Table: change in volume per atom, density of states near the Fermi level and distance to the site's neighbours of point defects in crystals that contain nickel

The table below lists the change in volume per atom, density of states near the Fermi level and distance to the site's neighbours of 9 point defects in crystals that contain nickel, calculated with r2SCAN in the unnamed code.

| crystal | crystal structure | defect | change in volume (%) | DOS within 0.4 eV of the Fermi level (states/eV per atom) | mean distance to neighbours (Å) |
|---|---|---|---|---|---|
| ZrNi3 | P6_3/mmc | Pt-doped, cell of 24 atoms | 1.783 | 0.342 | 2.67 |
| AlNi | R-3m | Li-doped, cell of 32 atoms | 0.889 | 0.454 | 2.63 |
| NiCu3 | Fm-3m | Fe-doped, cell of 32 atoms | 0.693 | 0.493 | 2.46 |
| SrGa2NiPt | P4/nmm | Cu-doped, cell of 30 atoms | 0.507 | 0.489 | 2.46 |
| MnNi3 | Cu3Au type | Ti-doped, cell of 32 atoms | 0.387 | 0.607 | 2.52 |
| ThNi2Ge2 | I4/mmm | Ga-doped, +0.75% biaxial strain in the (001) plane, cell of 25 atoms | 0.030 | 0.673 | 2.42 |
| ZrNi2Si2 | I4/mmm | Co-doped, cell of 25 atoms | 0.001 | 0.526 | 2.25 |
| CoNi3Si8 | Cmmm | Fe-doped, cell of 24 atoms | −0.313 | 0.179 | 2.28 |
| In2Ni3Se2 | R-3m | S-doped, cell of 28 atoms | −0.755 | 0.469 | 2.14 |

Crystals with a larger distance to the site's neighbours tend to have a larger change in volume per atom as well, although the trend is not perfect. Ti-doped MnNi3 and Fe-doped NiCu3 go against this tendency. The distance to the site's neighbours is larger for Ti-doped MnNi3 (2.52 Å) than for Fe-doped NiCu3 (2.46 Å), whereas the change in volume per atom of Ti-doped MnNi3, 0.387 %, is smaller than that of Fe-doped NiCu3, 0.693 %.